# Films with (11-20) faces: mean nearest-neighbour distance and ionisation energy

The mean nearest-neighbour distance and ionisation energy of 8 films with (11-20) faces fill the table below. None of these numbers is measured. VASP computes them all with PBE.

| crystal | crystal structure | film | mean nearest-neighbour distance (Å) | ionisation energy (eV) |
|---|---|---|---|---|
| Al2AsP(11-20) | R3m | 9.9 Å | 2.3937 | 5.5 |
| Ga4CdAs4Se(11-20) | R3m | 8.2 Å | 2.4779 | 5.1 |
| In2SbP(11-20) | P3m1 | 8.9 Å | 2.6287 | 4.9 |
| In5Sb2As2P(11-20) | R3m | 8.9 Å | 2.6898 | 4.8 |
| Al4GaP5(11-20) | R3m | 7.8 Å | 2.3483 | 5.7 |
| NaBiF4(11-20) | R-3m | 4.1 Å | 2.2237 | 6.9 |
| Zn4CdTe2S3(11-20) | R3m | 8.3 Å | 2.3906 | 5.5 |
| Ga2In3Sb4As(11-20) | R3m | 6.8 Å | 2.6991 | 4.7 |

Sort the crystals by ionisation energy, and their mean nearest-neighbour distances mostly run the other way. The 3 crystals that contain indium have a mean ionisation energy of 4.8 eV, while the others average 5.7 eV.